Degree of spin polarisation near the Fermi level, density of states near the Fermi level and maximum atomic spin moment in crystals that contain niobium

This table covers 10 crystals that contain niobium. It gives their degree of spin polarisation near the Fermi level, density of states near the Fermi level and maximum atomic spin moment, calculated with PBE. The program was CP2K. Mean atomic mass comes from the chemical formula alone, not from the calculations.

```
crystal    structure  degree of spin polarisation (%)  DOS within 0.2 eV of the Fermi level (states/eV per atom)  max. spin moment of an atom (μB)  mean atomic mass (u)
NbVO4          P-4m2                             79.0                                                       0.20                               1.9                    35
Ca2NbRuO6       I4/m                             93.2                                                       0.36                               0.8                    37
NbCr3C4         C2/m                             39.5                                                       0.49                               2.2                    37
TiNbAl4         F222                             12.6                                                       1.01                               0.5                    41
NbCrSiC       P4/mmm                              0.1                                                       0.50                               2.2                    46
Sr2NbRuO6       I4/m                             88.0                                                       0.33                               0.8                    47
Sr2NbRuO6       C2/m                             88.6                                                       0.33                               0.8                    47
ZrNbFe4        F-43m                             24.4                                                       1.03                               1.9                    68
TaNbNi6       P4/mmm                             36.1                                                       1.56                               0.5                    78
HfNbFe4        F-43m                             21.8                                                       0.97                               1.9                    82
```

The highest degree of spin polarisation near the Fermi level belongs to Ca2NbRuO6, at 93.2 %. The lowest degree of spin polarisation near the Fermi level belongs to NbCrSiC, at 0.1 %. In most cases a higher degree of spin polarisation near the Fermi level goes with a lower density of states near the Fermi level. This is a tendency, not a law. Compare TaNbNi6 and NbCrSiC. The degree of spin polarisation near the Fermi level of TaNbNi6 is higher: 36.1 % against 0.1 %. But its density of states near the Fermi level is higher: 1.56 states/eV per atom against 0.50 states/eV per atom. The mean degree of spin polarisation near the Fermi level is 87.2 % for the 4 crystals that contain oxygen, and 22.4 % for the rest. Not every crystal here has been made. Calculations of this kind cannot tell which ones can be.